This table holds 10 sheets that contain selenium. For each one it gives the effective electron mass and effective hole mass, as calculated with rev-vdW-DF2 in VASP.

```
crystal               form  electron mass (mₑ)  hole mass (mₑ)
GeSnSeS       single layer                 0.5             0.3
Sn2SeS3           2 layers                 0.4             0.5
GaInSeS           2 layers                 0.3             2.5
SnSeS             2 layers                 0.3             0.4
Ge4TeSeS2     single layer                 0.2             0.4
Sb4Se3S3      single layer                 0.2             0.3
Ge2Sn2TeSe3   single layer                 0.2             0.2
CdPSe3            2 layers                 0.1             0.6
GaSe              4 layers                 0.1             2.3
Ge2Sb4Te5Se3  single layer                 0.1             0.4
```

The effective hole mass is largest for GaInSeS (2.5 mₑ) and smallest for Ge2Sn2TeSe3 (0.2 mₑ). The effective electron mass does not follow the effective hole mass in any clear way here. The effective hole mass averages 0.3 mₑ over the 4 crystals that contain germanium. Over the other crystals it averages 1.1 mₑ.